**Survey of minimum direct gap and mean nearest-neighbour distance across crystals that contain tellurium**

The table below lists the minimum direct gap and mean nearest-neighbour distance of 7 crystals that contain tellurium, calculated with r2SCAN+rVV10 in VASP. The column for mean atomic mass is derived from the chemical formulae rather than from the calculations.

```
crystal           minimum direct gap (eV)  mean nearest-neighbour distance (Å)  mean atomic mass (u)
Pb4TeSe2S (Pm)                       0.56                                2.949                   143
Cd2HgTe3 (I-4m2)                     0.55                                2.826                   135
WTeSe (R3m)                          1.47                                2.600                   130
SnTe (Cmc2_1)                        0.93                                2.928                   123
MoTe4Br (P-1)                        1.01                                2.762                   114
GaSbTeSe2 (R3m)                      0.67                                2.758                    95
Sn4TeSeS2 (Pm)                       0.94                                2.682                    93
```

Among the crystals in the table, WTeSe has the largest minimum direct gap, at 1.47 eV, and Cd2HgTe3 has the smallest minimum direct gap, at 0.55 eV. On the whole, a larger minimum direct gap is accompanied by a smaller mean nearest-neighbour distance. Pb4TeSe2S and Cd2HgTe3 go against this tendency. Pb4TeSe2S has the larger minimum direct gap of the two (0.56 eV against 0.55 eV). Yet its mean nearest-neighbour distance is larger: 2.949 Å against 2.826 Å.